**The minimum direct gaps of crystals that contain tin from calculations**

Below, the table shows the minimum direct gaps of 6 crystals that contain tin, as we calculate them with PBEsol in CP2K 2026.2. The crystal structures come from an earlier relaxation with PBE. The formula of each crystal fixes its mean atomic mass, so this column is not a result of the calculations.

```
crystal             minimum direct gap (eV)  mean atomic mass (u)
SnSiO4 (I4_1/a)                        1.63                    35
SnSiO4 (C2)                            2.54                    35
Sr2TiSnO6 (I4/m)                       2.80                    44
SrZr2SnO6 (Amm2)                       3.33                    48
Ti2SnPbO6 (R32)                        1.02                    52
Sr2TiSnO6 (P4/mmm)                     2.27                    44
```

The minimum direct gap ranges from 1.02 eV for Ti2SnPbO6 up to 3.33 eV for SrZr2SnO6. Sorting the crystals by mean atomic mass does not bring the minimum direct gap into any clear order. For the minimum direct gap, we find a mean of 2.80 eV among the 3 crystals that contain strontium and a mean of 1.73 eV among the others.